The effective electron mass and mean nearest-neighbour distance of crystals that contain oxygen

The table below gives the effective electron mass and mean nearest-neighbour distance of 12 crystals that contain oxygen. All values come from r2SCAN+rVV10 calculations carried out in the unnamed code.

| crystal | structure | electron mass (mₑ) | mean nearest-neighbour distance (Å) |
|---|---|---|---|
| Sc2TaNbO8 | I-4 | 2.38 | 1.93 |
| V2MnCdO7 | C2 | 1.93 | 1.79 |
| Y3BiSe2O4 | Amm2 | 0.91 | 2.42 |
| SrCu4PbO4 | I-4m2 | 0.71 | 1.95 |
| Ba2SrTi3O9 | P-3m1 | 0.62 | 2.14 |
| Li2BiPO6 | R3 | 0.56 | 1.82 |
| K3NaSe2O8 | P-3m1 | 0.55 | 1.91 |
| HfGeO4 | P-3m1 | 0.47 | 1.80 |
| SnSiO4 | P2 | 0.47 | 1.70 |
| NaMnPO4 | Pnma | 0.46 | 1.73 |
| CaCdSi2O6 | C2/c | 0.43 | 1.74 |
| GeO2 | P6_222 | 0.40 | 1.73 |

Y3BiSe2O4 shows the largest mean nearest-neighbour distance in the table (2.42 Å), while SnSiO4 shows the smallest (1.70 Å). Crystals with a larger mean nearest-neighbour distance mostly have a larger effective electron mass as well. Compare Ba2SrTi3O9 with V2MnCdO7. The mean nearest-neighbour distance of Ba2SrTi3O9 is larger (2.14 Å against 1.79 Å), while its effective electron mass is smaller (0.62 mₑ against 1.93 mₑ). Another exception involves CaCdSi2O6 and SnSiO4. Although CaCdSi2O6 has the larger mean nearest-neighbour distance of the two, 1.74 Å compared with 1.70 Å, its effective electron mass (0.43 mₑ) is smaller than that of SnSiO4 (0.47 mₑ). Consider V2MnCdO7 and HfGeO4. Their mean nearest-neighbour distance nearly coincides at 1.79 Å and 1.80 Å, while the effective electron mass takes the distinct values 1.93 mₑ and 0.47 mₑ.